Bulk modulus, estimated Vickers hardness and minimum optical phonon frequency for crystals of space group Cm

For 7 crystals of space group Cm, bulk modulus, estimated Vickers hardness and minimum optical phonon frequency were calculated with MACE-MPA-0+D3(BJ), using MACE 0.3.16.

```json
[
  {"crystal": "Al8AsP7", "bulk modulus (GPa)": 102, "estimated Vickers hardness (GPa)": 6.47, "min. optical phonon at Γ (cm⁻¹)": 94.52},
  {"crystal": "AlIn7N8", "bulk modulus (GPa)": 130, "estimated Vickers hardness (GPa)": 8.50, "min. optical phonon at Γ (cm⁻¹)": 82.89},
  {"crystal": "In3AsPN", "bulk modulus (GPa)": 76, "estimated Vickers hardness (GPa)": 3.97, "min. optical phonon at Γ (cm⁻¹)": 58.90},
  {"crystal": "Al3Ga3SbAs5", "bulk modulus (GPa)": 75, "estimated Vickers hardness (GPa)": 4.90, "min. optical phonon at Γ (cm⁻¹)": 53.07},
  {"crystal": "AlIn5P2N4", "bulk modulus (GPa)": 102, "estimated Vickers hardness (GPa)": 5.18, "min. optical phonon at Γ (cm⁻¹)": 52.20},
  {"crystal": "Ga3In2As5", "bulk modulus (GPa)": 62, "estimated Vickers hardness (GPa)": 3.89, "min. optical phonon at Γ (cm⁻¹)": 49.26},
  {"crystal": "In6SbAs2P3", "bulk modulus (GPa)": 62, "estimated Vickers hardness (GPa)": 3.46, "min. optical phonon at Γ (cm⁻¹)": 38.70}
]
```

4 crystals here contain aluminium. Their bulk modulus averages 102 GPa, against 67 GPa for the others. The bulk modulus and the estimated Vickers hardness tend to rise together: a higher bulk modulus mostly comes with a higher estimated Vickers hardness. In3AsPN does not fit this trend. Its bulk modulus is higher than that of Al3Ga3SbAs5 (76 GPa against 75 GPa), yet its estimated Vickers hardness is lower (3.97 GPa against 4.90 GPa).

Some of these crystals exist only on paper. Calculations like these do not tell whether all of them can be made.